### Current results on maximum zone-centre phonon frequency without LO shift, volume per atom and minimum optical phonon frequency for crystals that contain selenium

Below are the maximum zone-centre phonon frequency without LO shift, volume per atom and minimum optical phonon frequency for 9 crystals that contain selenium. I obtained every value from LDA calculations run in SIESTA.

```
crystal             max. phonon at Γ, no LO shift (cm⁻¹)  volume per atom (Å³)  min. optical phonon at Γ (cm⁻¹)
NaLiSe2 (P6_3/mmc)                                   260                 20.66                               12
WSe2 (P4_2/mnm)                                      297                 21.02                              -54
MgSnSeC (R3m)                                        649                 21.46                               98
NaAuSe (P6_3/mmc)                                    179                 21.50                              -40
InCuSe2 (P3m1)                                       235                 23.62                               33
BiAsTeSe2 (R3m)                                      200                 26.44                               58
KNaSe (P4/nmm)                                       201                 29.32                               87
BiSbTe2Se (R3m)                                      172                 30.42                               47
CdHgTeSe (Pmm2)                                      187                 31.04                               23
```

I see a general tendency for a higher maximum zone-centre phonon frequency without LO shift to go with a smaller volume per atom. I note an exception in KNaSe compared with NaAuSe: its maximum zone-centre phonon frequency without LO shift is higher (201 cm⁻¹ versus 179 cm⁻¹), while its volume per atom is larger (29.32 Å³ versus 21.50 Å³). Averaged over the 3 crystals that contain tellurium, the volume per atom is 29.30 Å³. For the rest it is 22.93 Å³. Of the crystals in the table, CdHgTeSe has the largest volume per atom (31.04 Å³) and NaLiSe2 the smallest volume per atom (20.66 Å³).

LDA usually gives volumes slightly smaller than measured, and so densities slightly too high. The phonon frequencies below follow the usual convention, with imaginary frequencies shown as negative. When I find a negative frequency, I take it to mean that the structure is unstable in this form.